Crystals of space group I4/mmm: effective hole mass and minimum optical phonon frequency

Here we look at 17 crystals of space group I4/mmm. For each of them the table gives the effective hole mass and minimum optical phonon frequency, calculated with r2SCAN in the unnamed code.

<table>
<tr><th>crystal</th><th>hole mass (mₑ)</th><th>min. optical phonon at Γ (cm⁻¹)</th></tr>
<tr><td>BaO2</td><td>2.87</td><td>168.6</td></tr>
<tr><td>Sr2SiO4</td><td>1.20</td><td>149.1</td></tr>
<tr><td>Sc4InN5</td><td>0.39</td><td>116.6</td></tr>
<tr><td>YSc4N5</td><td>0.35</td><td>111.6</td></tr>
<tr><td>Sc3In2N5</td><td>0.54</td><td>99.7</td></tr>
<tr><td>Sc3Al2N5</td><td>0.35</td><td>97.8</td></tr>
<tr><td>YSc2N3</td><td>0.36</td><td>85.6</td></tr>
<tr><td>Th2TeN2</td><td>0.38</td><td>60.7</td></tr>
<tr><td>Th2SeN2</td><td>0.44</td><td>51.9</td></tr>
<tr><td>Na4MgTe2Cl2</td><td>0.55</td><td>45.8</td></tr>
<tr><td>Sc3Ga2N5</td><td>0.33</td><td>-29.6</td></tr>
<tr><td>Na4LiBr5</td><td>1.28</td><td>-75.7</td></tr>
<tr><td>Sc4GaN5</td><td>0.37</td><td>-85.2</td></tr>
<tr><td>SiPb2O4</td><td>0.82</td><td>-89.5</td></tr>
<tr><td>Sc4AlN5</td><td>0.35</td><td>-113.2</td></tr>
<tr><td>YAl4N5</td><td>0.33</td><td>-184.8</td></tr>
<tr><td>Na4LiH5</td><td>0.85</td><td>-224.3</td></tr>
</table>

If we replace one element by the one below it in the periodic table, as in Sc3Al2N5 0.35 mₑ, Sc3Ga2N5 0.33 mₑ, Sc3In2N5 0.54 mₑ, the effective hole mass does not change in one direction only. The effective hole mass and the minimum optical phonon frequency seem to vary independently of each other in this table. The 3 crystals that contain oxygen have a mean effective hole mass of 1.63 mₑ, while the others average 0.49 mₑ. When reading the phonon frequencies in the table, keep in mind that a negative number marks an imaginary frequency. A structure with an imaginary frequency is not stable in that form.